The entries of the following table give the mean nearest-neighbour distances of 16 crystals that contain chromium, as computed with PET-MAD-S 1.6 in UPET. The mean atomic mass listed in the table is obtained from the formula, not from the calculations.

| crystal | mean atomic mass (u) | mean nearest-neighbour distance (Å) |
|---|---|---|
| NbCrGe (P-62m) | 73 | 2.5193 |
| CrPb2O5 (C2/m) | 68 | 1.8916 |
| CrNi2Mo (P4/mmm) | 66 | 2.4978 |
| VCr (P4/nmm) | 51 | 2.4893 |
| VCr (P4/mmm) | 51 | 2.5099 |
| Cr3GeN (P-42_1m) | 49 | 2.0290 |
| CrW2MoO12 (Imm2) | 44 | 1.7587 |
| CrMoCN (P-6m2) | 43 | 2.0758 |
| NbCrC2 (P-6m2) | 42 | 2.1220 |
| CrReO6 (P4/mmm) | 42 | 1.8340 |
| NbCr2Si6 (C222) | 41 | 2.4633 |
| CrWMoO9 (P2/m) | 40 | 1.8470 |
| TiCrC2 (R-3m) | 31 | 2.0741 |
| CrMoO6 (P4/n) | 30 | 1.7013 |
| CrMoO6 (P4/mmm) | 30 | 1.8281 |
| Cr3MoO12 (P4mm) | 28 | 1.6846 |

At 2.5193 Å, the mean nearest-neighbour distance of NbCrGe is largest among these crystals, and at 1.6846 Å, that of Cr3MoO12 is smallest. Sorting the crystals by mean nearest-neighbour distance reveals a general tendency for the mean atomic mass to be higher where the mean nearest-neighbour distance is larger. The trend does not hold for every pair. For TiCrC2 the mean nearest-neighbour distance is 2.0741 Å, larger than the 1.7587 Å of CrW2MoO12, but the mean atomic mass of TiCrC2 is 31 u, which is lower than the 44 u found for CrW2MoO12. NbCr2Si6 and CrPb2O5 also go against the tendency. Although the mean nearest-neighbour distance of NbCr2Si6 is larger (2.4633 Å compared with 1.8916 Å for CrPb2O5), its mean atomic mass of 41 u is lower than the 68 u found for CrPb2O5. NbCrGe and VCr (P4/nmm) have almost the same mean nearest-neighbour distance, 2.5193 Å and 2.4893 Å, yet their values of the mean atomic mass differ clearly, at 73 u and 51 u.